Results for crystals of space group R-3m: maximum zone-centre phonon frequency without LO shift, elastic constant C44, band gap and elastic constant C11

For 15 crystals of space group R-3m, the maximum zone-centre phonon frequency without LO shift, elastic constant C44, band gap and elastic constant C11 were calculated with PBEsol using GPAW, and the results are collected in the table below.

\begin{tabular}{lrrrr}
\hline
crystal & max. phonon at Γ, no LO shift (cm⁻¹) & C44 (GPa) & band gap (eV) & C11 (GPa) \\
\hline
Rb4HgP2 & 321.57 & 5.28 & 0.8 & 27.6 \\
Cs4MnAs2Cl12 & 320.78 & 8.77 & 1.6 & 30.4 \\
Tl2BrCl & 127.62 & 15.14 & 1.9 & 32.8 \\
CsLaSe2 & 160.51 & 19.98 & 2.0 & 62.1 \\
Sr2AsBr & 157.28 & 18.27 & 1.3 & 62.2 \\
BaPbH6 & 1380.58 & 1.95 & 0.0 & 66.3 \\
Li4PCl & 480.20 & 12.22 & 0.6 & 68.4 \\
CsYSe2 & 203.64 & 24.94 & 1.7 & 69.6 \\
CsBiS2 & 247.61 & 26.15 & 1.2 & 71.3 \\
CsScSe2 & 266.61 & 27.70 & 1.2 & 74.4 \\
SnPbTe2 & 108.72 & 48.99 & 0.2 & 84.3 \\
SiSn & 446.98 & 32.48 & 0.3 & 119.3 \\
Ge2SeS & 200.40 & 74.52 & 0.0 & 135.8 \\
LiGaS2 & 355.70 & 34.87 & 1.2 & 153.7 \\
ScTaC2 & 715.50 & 189.72 & 0.0 & 498.3 \\
\hline
\end{tabular}

The elastic constant C44 ranges from 1.95 GPa for BaPbH6 to 189.72 GPa for ScTaC2. As the elastic constant C11 becomes higher, the elastic constant C44 mostly becomes higher too, with some exceptions. Compare BaPbH6 with Tl2BrCl: BaPbH6 has the higher elastic constant C11 (66.3 GPa against 32.8 GPa) but the lower elastic constant C44 (1.95 GPa against 15.14 GPa). The series CsScSe2 27.70 GPa, CsYSe2 24.94 GPa, CsLaSe2 19.98 GPa differs in one element only, taken successively down its group. Along it, the elastic constant C44 falls each time.